Table of distance to the site's neighbours, change in volume per atom, substitution energy and gap between filled and empty levels for niobium-doped crystals

For this exercise we computed the distance to the site's neighbours, change in volume per atom, substitution energy and gap between filled and empty levels of 9 niobium-doped crystals with HSE06, using the unnamed plane-wave code, and collected the results in the following table.

\begin{tabular}{lrrrrrr}
\hline
crystal & crystal structure & defect & mean distance to neighbours (Å) & change in volume (\%) & substitution energy (eV) & gap between filled and empty levels (eV) \\
\hline
GeTe & R3m & Nb-doped, cell of 54 atoms & 2.9443 & -0.625 & 0.205 & 0.748 \\
BaTiS4 & C2/c & Nb-doped, cell of 48 atoms & 2.4875 & 0.434 & 1.400 & 1.270 \\
CdGeP2 & I-42d & Nb-doped, cell of 32 atoms & 2.4077 & 1.004 & 0.172 & 0.838 \\
Y2O3 & C2/m & Nb-doped, cell of 30 atoms & 2.3036 & -1.472 & 4.436 & 2.026 \\
TaAs & I4\_1md & Nb-doped, cell of 36 atoms & 2.6067 & 0.026 & -0.302 & 0.000 \\
ZnGeAs2 & I-42d & Nb-doped, cell of 40 atoms & 2.5021 & 0.720 & 0.829 & 1.158 \\
SiC & P6\_3mc & Nb-doped, cell of 32 atoms & 2.0415 & 2.680 & 3.631 & 0.000 \\
LaVO4 & P2\_1/c & Nb-doped, cell of 24 atoms & 1.8407 & 1.729 & -0.117 & 5.251 \\
ScV2AgO7 & C2 & Nb-doped, cell of 33 atoms & 1.8391 & 1.616 & -0.654 & 3.602 \\
\hline
\end{tabular}

As for the change in volume per atom, the two ends of the range are marked by Nb-doped SiC with 2.680 % and by Nb-doped Y2O3 with -1.472 %. As a rule, though not without exceptions, the crystals whose distance to the site's neighbours is larger are those whose change in volume per atom is smaller. Contrary to this tendency, Nb-doped ZnGeAs2 has a larger distance to the site's neighbours than Nb-doped Y2O3 (2.5021 Å against 2.3036 Å), while its change in volume per atom is larger (0.720 % against -1.472 %). In what follows the defects are neutral, and the energies assume that atoms are exchanged with the pure elements.